C/a ratio, volume per atom, band gap and shortest interatomic distance for a set of crystals that contain strontium

In this example we computed the c/a ratio, volume per atom, band gap and shortest interatomic distance of 8 crystals that contain strontium. Every calculation used PBEsol and was run in the unnamed code.

<table>
<tr><th>crystal</th><th>c/a</th><th>volume per atom (Å³)</th><th>band gap (eV)</th><th>shortest distance (Å)</th></tr>
<tr><td>SrMoO3 (I4/mcm)</td><td>1.42</td><td>12.32</td><td>0.0</td><td>1.98</td></tr>
<tr><td>SrCo2Ge2 (I4/mmm)</td><td>2.69</td><td>16.90</td><td>0.0</td><td>2.31</td></tr>
<tr><td>Sr4P2O (I4/mmm)</td><td>3.32</td><td>25.60</td><td>1.1</td><td>2.38</td></tr>
<tr><td>SrTiO3 (I4/mcm)</td><td>1.42</td><td>11.76</td><td>2.0</td><td>1.95</td></tr>
<tr><td>Sr3Zr2O7 (I4/mmm)</td><td>5.05</td><td>14.73</td><td>3.2</td><td>2.06</td></tr>
<tr><td>SrZrO3 (P4mm)</td><td>1.02</td><td>14.17</td><td>3.4</td><td>2.00</td></tr>
<tr><td>SrZrO3 (I4/mcm)</td><td>1.45</td><td>13.70</td><td>3.7</td><td>2.08</td></tr>
<tr><td>SrHfO3 (I4/mcm)</td><td>1.45</td><td>13.50</td><td>4.1</td><td>2.07</td></tr>
</table>

We also compared the volume per atom with the band gap, but in this table the two showed no clear relation. Among the crystals, 3 contain zirconium. Their mean band gap was 3.4 eV, while the others had a mean band gap of 1.4 eV.